Density and elastic constant C33 of crystals of space group P-42m

For 16 crystals of space group P-42m, the table gives density and elastic constant C33 as calculated with PET-OMat-S in UPET.

```
crystal,density (g/cm³),C33 (GPa)
GeSnC6,5.7,491
ScGaB2N4,4.4,426
B4SbAs2P,5.0,240
YAlGa2N4,5.0,203
Zr4H5,5.8,153
Si14SnPb,3.4,123
Al5In3Au4,8.5,105
Al4SbAs2P,3.5,98
Cd3Cu3P4,5.5,98
Ga4SbAs2P,4.9,94
AlIn7P8,4.4,90
MgCdCu4Sn2S8,4.3,81
In4SbAs2P,5.2,67
Ga2FeS4,3.6,65
Ga2NiTe4,5.7,39
Li2HgI4,4.4,15
```

Here, knowing the elastic constant C33 of a crystal says little about its density. In the series B4SbAs2P 240 GPa, Al4SbAs2P 98 GPa, Ga4SbAs2P 94 GPa, In4SbAs2P 67 GPa, one element is replaced by the next one down its group each time, and the elastic constant C33 decreases at each step. Looking at the elastic constant C33 alone, the range runs from 15 GPa for Li2HgI4 to 491 GPa for GeSnC6.